### Change in volume per atom and distance to the site's neighbours across sulfur-doped crystals that contain carbon

This table covers 12 sulfur-doped crystals that contain carbon. Its columns give the change in volume per atom and distance to the site's neighbours, computed with GFN1-xTB using tblite.

```
crystal	crystal structure	defect	change in volume (%)	mean distance to neighbours (Å)
Ti8CN3	Cmmm	S-doped, cell of 24 atoms	5.37	2.321
Ti2CN	Pmmn	S-doped, cell of 32 atoms	3.92	2.315
Ti6C5N	C2/m	S-doped, cell of 36 atoms	2.96	2.327
VC	rock salt	S-doped, cell of 32 atoms	2.15	2.196
Ti4VCrC4	C2/m	S-doped, cell of 30 atoms	2.79	2.246
Ti3CN2	P-3m1	S-doped, cell of 24 atoms	5.37	2.314
Si6GeC5	Cm	S-doped, cell of 36 atoms	4.06	2.175
TiC	rock salt	S-doped, cell of 54 atoms	1.82	2.310
Ti4C3N	R-3m	S-doped, cell of 32 atoms	3.87	2.312
Ti4CN3	P4/mmm	S-doped, cell of 32 atoms	3.90	2.318
C	R-3m	S-doped, cell of 52 atoms	6.73	1.743
Ti8C5	R-3m	S-doped, cell of 26 atoms	3.25	2.317
```

S-doped Ti6C5N has the largest distance to the site's neighbours here, 2.327 Å. S-doped C has the smallest, 1.743 Å. Put the distance to the site's neighbours next to the change in volume per atom. No clear pattern shows up in this set. Take S-doped Ti3CN2 and S-doped Ti8C5. The distance to the site's neighbours barely differs, 2.314 Å versus 2.317 Å. The change in volume per atom does differ, 5.37 % versus 3.25 %. 9 of the crystals contain titanium. Their average distance to the site's neighbours comes to 2.309 Å. The other crystals average 2.038 Å.